Below are 7 crystals of space group P3m1 that contain arsenic with their mean nearest-neighbour distance, formation energy and density. Each value was calculated in VASP with PBEsol. These calculations do not show whether all of these crystals can be made. Some exist only on paper.

```
crystal      mean nearest-neighbour distance (Å)  formation energy (eV/atom)  density (g/cm³)
Ga2In2BiAs3                                2.582                      -0.087            6.048
GaBSbAs                                    2.263                       0.218            5.926
Ga3Sb3As2N4                                2.183                       0.268            5.836
Y3Sc2InAs6                                 2.788                      -1.208            5.713
Ga6Sb3AsP2                                 2.473                      -0.182            5.167
Al3Sb3As4N2                                2.329                       0.058            4.799
Al2Ga2SbAs3                                2.481                      -0.284            4.623
```

The table shows a trend. Where the formation energy is higher, the mean nearest-neighbour distance is mostly smaller. Ga2In2BiAs3 is an exception. Its formation energy is higher than that of Ga6Sb3AsP2 (-0.087 eV/atom against -0.182 eV/atom). Yet its mean nearest-neighbour distance is larger: 2.582 Å against 2.473 Å.